Using VASP with PBE, we obtained the mean nearest-neighbour distance, density and formation energy of 9 crystals that contain nitrogen, listed in the table below. Mean atomic masses are taken from the formulas and do not depend on the calculations. Measured volumes are usually slightly smaller than those from PBE, so the densities here are likely slightly too low. It remains open from these calculations whether all of the crystals can be made, since some exist only on paper.

| crystal | mean nearest-neighbour distance (Å) | density (g/cm³) | formation energy (eV/atom) | mean atomic mass (u) |
|---|---|---|---|---|
| Al4B4P3N5 (Pm) | 1.78 | 3.23 | -0.481 | 19.63 |
| GaInN2 (Pna2_1) | 2.02 | 6.42 | -0.171 | 53.14 |
| MgGa2N2 (R-3m) | 2.08 | 5.31 | -0.495 | 38.35 |
| LiZnN (half-Heusler) | 2.13 | 4.80 | -0.277 | 28.78 |
| Zr5SiN6 (C2/m) | 2.13 | 6.79 | -1.381 | 47.35 |
| Al2Ga2AsP2N (Cm) | 2.14 | 3.87 | -0.493 | 43.04 |
| CdSnN2 (P-4m2) | 2.15 | 6.69 | 0.275 | 64.78 |
| ZrHf6TiN8 (Fm-3m) | 2.24 | 11.95 | -1.751 | 82.63 |
| YIn4N5 (Immm) | 2.35 | 7.65 | -0.100 | 61.82 |

- At the top of the density range stands ZrHf6TiN8 with 11.95 g/cm³. At the bottom stands Al4B4P3N5 with 3.23 g/cm³.
- As the mean atomic mass grows, the density tends to grow with it, though not in every case.
- GaInN2 and Zr5SiN6 go against this tendency. GaInN2 has the higher mean atomic mass (53.14 u against 47.35 u), yet its density, 6.42 g/cm³, is lower than that of Zr5SiN6, 6.79 g/cm³.
- The lower density of GaInN2 relative to Zr5SiN6 comes from the room its atoms take up, 13.75 Å³ per atom versus 11.58 Å³, and this outweighs their higher mass.